### Calculated surface energy and density of states near the Fermi level for films with (100) faces

The table below lists the surface energy and density of states near the Fermi level of 19 films with (100) faces. All values were calculated with PBEsol in the unnamed code.

| crystal | crystal structure | film | surface energy (J/m²) | DOS within 0.2 eV of the Fermi level (states/eV per atom) |
|---|---|---|---|---|
| Ta2Ni3(100) | P4/nmm | 9.4 Å | 3.18 | 0.871 |
| MgNi2P(100) | Pnma | 12.8 Å | 1.64 | 0.409 |
| NiSi(100) | Pmmn | 17.7 Å | 1.78 | 0.304 |
| Al3Ru4Mo(100) | I4/mmm | 4.2 Å | 2.65 | 1.301 |
| TiMoN(100) | Imma | 8.3 Å | 2.22 | 0.680 |
| CoNiSiGe(100) | P2_1 | 4.5 Å | 1.60 | 0.721 |
| LaTiO3(100) | Pnma | 5.6 Å | 1.21 | 0.532 |
| Mg3RuC4(100) | Immm | 8.5 Å | 1.35 | 0.368 |
| YCu2Si2(100) | I4/mmm | 5.9 Å | 1.86 | 0.570 |
| Cs2NF(100) | Imm2 | 5.6 Å | −1.13 | 1.272 |
| Sc5GeTe4(100) | I4/m | 18.2 Å | 0.84 | 0.561 |
| WGe2(100) | I4/mmm | 14.9 Å | 2.18 | 0.476 |
| NbPSe(100) | Immm | 3.4 Å | 1.04 | 0.839 |
| NiPtSi(100) | I-4m2 | 5.8 Å | 1.70 | 0.298 |
| Zr3Hf2N5(100) | C2/m | 4.6 Å | 2.88 | 0.324 |
| TiWO4(100) | Pmma | 5.9 Å | 1.07 | 0.179 |
| V2CoRhGe2(100) | Pmn2_1 | 7.4 Å | 2.22 | 0.980 |
| RuB2(100) | Pmmn | 10.0 Å | 2.93 | 0.281 |
| ZrTiSn2(100) | Pmn2_1 | 4.2 Å | 1.26 | 0.903 |

Looking at the surface energy, the two ends of the range are Ta2Ni3(100) with 3.18 J/m² and Cs2NF(100) with −1.13 J/m². Comparing the surface energy with the density of states near the Fermi level does not show a clear pattern in this table.